**Single layers compared by ionisation energy, band gap and electron affinity**

The ionisation energy, band gap and electron affinity of 12 single layers were calculated with HSE06 in VASP and are gathered in the table that follows. Structural relaxation was done separately, with r2SCAN, prior to the calculations reported here.

| crystal | ionisation energy (eV) | band gap (eV) | electron affinity (eV) |
|---|---|---|---|
| HfTe2 | 5.0 | 0.335 | 4.63 |
| B2SbN | 5.0 | 0.901 | 4.11 |
| MnBi2Te4 | 5.3 | 1.345 | 3.96 |
| WSe2 | 5.5 | 2.004 | 3.52 |
| Zr2TeSeS2 | 5.7 | 0.631 | 5.11 |
| B2AsN | 5.8 | 2.159 | 3.60 |
| TiS3 | 5.8 | 1.117 | 4.65 |
| B2PN | 6.1 | 2.811 | 3.34 |
| W2MoS6 | 6.2 | 2.124 | 4.08 |
| CrPS4 | 6.6 | 2.384 | 4.26 |
| Zr3TiS8 | 6.9 | 1.639 | 5.24 |
| CaMg2Cl6 | 9.2 | 7.104 | 2.09 |

The largest electron affinity in the set belongs to Zr3TiS8 (5.24 eV), and the smallest belongs to CaMg2Cl6 (2.09 eV). Sorting the table by band gap shows the electron affinity changing in the opposite direction in most cases, if not in all. Compare CrPS4 with MnBi2Te4. The former has the larger band gap, 2.384 eV against 1.345 eV, but its electron affinity is larger, 4.26 eV against 3.96 eV. A mean electron affinity of 4.67 eV is found for the 5 crystals that contain sulfur, compared with 3.61 eV for all other entries.